**Crystals with the bcc structure: density, mean nearest-neighbour distance and Fermi velocity**

The following table gathers calculated density, mean nearest-neighbour distance and Fermi velocity for 8 crystals with the bcc structure. The calculations were performed in VASP at the PBE level. With PBE, calculated volumes are generally a little larger than measured ones, and the densities correspondingly a little smaller.

\begin{tabular}{lrrr}
\hline
crystal & density (g/cm³) & mean nearest-neighbour distance (Å) & mean Fermi velocity (×10⁵ m/s) \\
\hline
Hf & 13.357 & 3.066 & 3.845 \\
Tc & 11.155 & 2.665 & 5.718 \\
Ag & 9.968 & 2.858 & 13.703 \\
Nb & 8.426 & 2.876 & 5.440 \\
Gd & 7.895 & 3.502 & 2.832 \\
Sn & 7.142 & 3.298 & 14.193 \\
Zr & 6.627 & 3.097 & 4.059 \\
Cs & 1.900 & 5.324 & 5.431 \\
\hline
\end{tabular}

There is a general tendency for the density to be lower in those crystals whose mean nearest-neighbour distance is larger. Compare Hf with Ag: the mean nearest-neighbour distance is larger for Hf (3.066 Å, against 2.858 Å), whereas the density is higher (13.357 g/cm³, against 9.968 g/cm³).